## Calculated work function and density of states near the Fermi level for films with (110) faces that contain gold

Using VASP 6.6.1 with r2SCAN, the work function and density of states near the Fermi level were calculated for 9 films with (110) faces that contain gold, and the results are collected in the table below.

| crystal | crystal structure | film | work function (eV) | DOS within 0.2 eV of the Fermi level (states/eV per atom) |
|---|---|---|---|---|
| Zr4AgAu(110) | P4/mmm | 9.2 Å | 3.8 | 1.34 |
| Li2GaAu(110) | F-43m | 8.7 Å | 3.9 | 0.27 |
| Sc3AuRu2(110) | P4/mmm | 9.2 Å | 4.0 | 0.65 |
| AuSn4(110) | Ccce | 8.6 Å | 4.2 | 0.44 |
| Ag8Au(110) | I4/mmm | 18.2 Å | 4.3 | 0.25 |
| InAu3Sb2(110) | I4/mmm | 5.6 Å | 4.5 | 0.55 |
| Nb8Au(110) | I4/mmm | 13.7 Å | 4.5 | 1.09 |
| Ag5Au4(110) | I4/mmm | 12.2 Å | 4.7 | 0.28 |
| AuW(110) | CsCl type | 4.5 Å | 5.0 | 1.34 |

Looking at the work function, the two ends of the range are AuW(110) with 5.0 eV and Zr4AgAu(110) with 3.8 eV. For this set of crystals, the density of states near the Fermi level does not follow the work function in any obvious way.